Computed density and volume per atom for a set of crystals that contain zinc

For 11 crystals that contain zinc, the density and volume per atom were computed with SevenNet-0. The program used was SevenNet 0.13.0. The table summarises the results. Unlike the other columns, the mean atomic mass does not come from the calculations but from the formula of each crystal.

```json
[
  {"crystal": "Mg5ZnO6 (Cm)", "density (g/cm³)": 3.43, "volume per atom (Å³)": 11.42, "mean atomic mass (u)": 23.6},
  {"crystal": "Mg5Zn2O7 (C2/m)", "density (g/cm³)": 4.42, "volume per atom (Å³)": 9.78, "mean atomic mass (u)": 26.0},
  {"crystal": "ZnCo3F8 (P2/m)", "density (g/cm³)": 4.47, "volume per atom (Å³)": 12.20, "mean atomic mass (u)": 32.8},
  {"crystal": "ZnCdSeS (P3m1)", "density (g/cm³)": 4.82, "volume per atom (Å³)": 24.87, "mean atomic mass (u)": 72.2},
  {"crystal": "MgZn2 (cubic Laves)", "density (g/cm³)": 5.09, "volume per atom (Å³)": 16.86, "mean atomic mass (u)": 51.7},
  {"crystal": "Zn5Te2Se3 (Imm2)", "density (g/cm³)": 5.25, "volume per atom (Å³)": 25.89, "mean atomic mass (u)": 81.9},
  {"crystal": "Zn2AlCuTe4 (I-42m)", "density (g/cm³)": 5.28, "volume per atom (Å³)": 28.74, "mean atomic mass (u)": 91.5},
  {"crystal": "Zn3SnO4 (P3m1)", "density (g/cm³)": 5.66, "volume per atom (Å³)": 13.90, "mean atomic mass (u)": 47.4},
  {"crystal": "ZnTe (P6_422)", "density (g/cm³)": 6.01, "volume per atom (Å³)": 26.68, "mean atomic mass (u)": 96.5},
  {"crystal": "NbVZn6 (P4/mmm)", "density (g/cm³)": 7.49, "volume per atom (Å³)": 14.87, "mean atomic mass (u)": 67.0},
  {"crystal": "ZnFeCo2 (P4/mmm)", "density (g/cm³)": 8.54, "volume per atom (Å³)": 11.62, "mean atomic mass (u)": 59.8}
]
```

Of the crystals in the table, Zn2AlCuTe4 has the largest volume per atom, 28.74 Å³, and Mg5Zn2O7 has the smallest, 9.78 Å³. When we compare mean atomic mass and volume per atom, we find that the two tend to rise together: a higher mean atomic mass mostly goes with a larger volume per atom. The trend does not hold for ZnFeCo2 and Zn3SnO4. Although the mean atomic mass of ZnFeCo2 is higher (59.8 u compared with 47.4 u), its volume per atom of 11.62 Å³ is smaller than the 13.90 Å³ of Zn3SnO4. Of the crystals in the table, 3 contain tellurium. Their mean volume per atom is 27.10 Å³, whereas the remaining crystals have a mean of 14.44 Å³.